**Point defects in crystals that contain sulfur: distance to the site's neighbours and change in volume per atom**

The table lists distance to the site's neighbours and change in volume per atom for 15 point defects in crystals that contain sulfur, all computed with MACE-MPA-0+D3(BJ) in MACE.

```
crystal     crystal structure                      defect  mean distance to neighbours (Å)  change in volume (%)
WMoSeS3                    Cm                    16.7% Sb                             2.78                 4.273
ZrHfSeS3                 P3m1   I-doped, cell of 24 atoms                             2.97                 3.025
Sc2S3                    Fddd  Pb-doped, cell of 40 atoms                             2.74                 2.877
HfSeS                   P-3m1  Bi-doped, cell of 36 atoms                             2.87                 2.504
ZrHfSnS6                 P3m1  La-doped, cell of 36 atoms                             2.75                 2.057
Zr2TiVS8                P-3m1  Cl-doped, cell of 36 atoms                             2.59                 1.689
W3MoSe5S3                P3m1   I-doped, cell of 36 atoms                             2.73                 1.441
SnSeS                      Cm  Te-doped, cell of 27 atoms                             2.88                 1.415
W2MoS6                     Cm  Ta-doped, cell of 36 atoms                             2.44                -0.022
MoSeS                    P3m1                     8.33% V                             2.37                -0.108
ZrSn2Se2S4               P3m1  Hf-doped, cell of 36 atoms                             2.60                -0.151
Ga3InSe2S2               P3m1  Zn-doped, cell of 32 atoms                             2.39                -0.862
Ta3S5                      P1   W-doped, cell of 32 atoms                             2.42                -0.886
ZrSnS4                  P-3m1  Ti-doped, cell of 24 atoms                             2.46                -1.711
Sb2S3                    C2/m  Mg-doped, cell of 30 atoms                             2.51                -4.566
```

A larger distance to the site's neighbours usually goes with a larger change in volume per atom. An exception: Mg-doped Sb2S3 has a larger distance to the site's neighbours than MoSeS with 8.33% V (2.51 Å, 2.37 Å), and still its change in volume per atom is smaller (-4.566 %, -0.108 %). Te-doped SnSeS and Pb-doped Sc2S3 also break the trend: Te-doped SnSeS has the larger distance to the site's neighbours (2.88 Å against 2.74 Å), yet its change in volume per atom is smaller (1.415 % against 2.877 %). Mean change in volume per atom: 2.529 % for the 3 crystals that contain hafnium, 0.282 % for the others.